Collected here are 13 films with (110) faces together with their work function and maximum atomic spin moment, as calculated in VASP with r2SCAN+rVV10. The geometries were taken from an earlier relaxation with PBEsol, a method different from the one used here.

```
crystal	crystal structure	film	work function (eV)	max. spin moment of an atom (μB)
FeW3(110)	Fm-3m	8.7 Å	4.936	2.6
FeNi(110)	P4/mmm	7.0 Å	4.681	3.1
TiFeRu2(110)	–	9 Å, Fe at the surface	4.636	3.3
MnCdCoSi(110)	P4mm	5.8 Å	4.571	3.7
VNi2RuSi4(110)	–	8 Å, V at the surface	4.529	1.7
MnNi2Sn(110)	Heusler	8.4 Å	4.510	4.1
AlCoCuW(110)	P4mm	3.9 Å	4.479	1.4
MnCo2Sb(110)	Heusler	8.4 Å	4.468	3.9
MnFeNi(110)	I4mm	3.4 Å	4.446	3.9
MnNi2Sb(110)	Heusler	8.4 Å	4.439	4.1
FeCoB(110)	Fmmm	7.1 Å	4.337	3.0
TiNi2W(110)	P4/mmm	3.7 Å	4.166	0.0
GdC2(110)	I4/mmm	5.2 Å	2.452	6.8
```

The maximum atomic spin moment ranges from 0.0 μB for TiNi2W(110) up to 6.8 μB for GdC2(110). Knowing the maximum atomic spin moment of one of these crystals tells us little about its work function. A mean maximum atomic spin moment of 1.3 μB belongs to the 3 crystals that contain tungsten, and one of 3.8 μB to all the others.